# Summary of Young's modulus, Poisson's ratio and longitudinal speed of sound for crystals that contain strontium

Listed here are 8 crystals that contain strontium with their Young's modulus, Poisson's ratio and longitudinal speed of sound, all calculated at the PET-OMAD-S level using UPET.

| crystal | structure | Young's modulus (GPa) | Poisson's ratio | longitudinal speed of sound (km/s) |
|---|---|---|---|---|
| SrCa2 | C2/c | 19.6 | 0.2874 | 3.480 |
| Sr2IN | R-3m | 65.8 | 0.2483 | 3.950 |
| BaSrPb6 | Fm-3m | 39.6 | 0.3157 | 2.389 |
| Sr3CaO4 | Pm-3m | 150.9 | 0.2321 | 6.085 |
| Sr3CaS4 | Pm-3m | 83.8 | 0.2384 | 5.310 |
| SrCaTe2 | P4/mmm | 58.0 | 0.2556 | 3.865 |
| SrP | P-62m | 68.6 | 0.2510 | 4.796 |
| SrHfSb2Te2 | P4mm | 63.4 | 0.2863 | 3.271 |

The Poisson's ratio ranges from 0.2321 for Sr3CaO4 to 0.3157 for BaSrPb6. In most cases a crystal with a higher Poisson's ratio has a lower longitudinal speed of sound. One exception is SrCa2, whose Poisson's ratio of 0.2874 is higher than the 0.2863 of SrHfSb2Te2, whilst its longitudinal speed of sound, 3.480 km/s, is higher than 3.271 km/s.